Unnamed-code calculations with HSE06 give the band gap, surface energy and electron affinity listed here for 9 films that contain magnesium.

| crystal | crystal structure | film | band gap (eV) | surface energy (J/m²) | electron affinity (eV) |
|---|---|---|---|---|---|
| BaMgF4(010) | Cmc2_1 | 21.9 Å | 8.57 | 0.315 | 0.8 |
| Mg4VO5(001) | I4/m | 4.2 Å | 1.46 | 1.010 | 1.5 |
| Mg2C(111) | antifluorite | 15.7 Å | 1.45 | 0.952 | 1.8 |
| Sr2MgSb2(110) | Cmc2_1 | 9.2 Å | 1.22 | 0.791 | 2.1 |
| BaMg2As2(11-20) | P-3m1 | 13.4 Å | 1.93 | 0.709 | 2.5 |
| Mg2Zn3TeSe4(11-20) | R3m | 4.1 Å | 3.42 | 0.249 | 3.0 |
| Mg2ZnSe2S(100) | Cmc2_1 | 12.3 Å | 3.63 | 0.478 | 3.1 |
| Mg2CdSeS2(010) | Cmc2_1 | 7.1 Å | 3.50 | 0.457 | 3.3 |
| MgHgTe2(110) | I-42d | 9.1 Å | 2.20 | 0.224 | 3.7 |

Of all crystals here, Mg4VO5(001) has the highest surface energy and MgHgTe2(110) the lowest. Where the band gap is larger, the surface energy is usually lower.

Compare Mg2ZnSe2S(100) and MgHgTe2(110): the band gap is larger for Mg2ZnSe2S(100) (3.63 eV, against 2.20 eV), but the surface energy is higher (0.478 J/m², against 0.224 J/m²). Mean surface energy: 0.395 J/m² for the 3 crystals that contain selenium, 0.667 J/m² for the rest.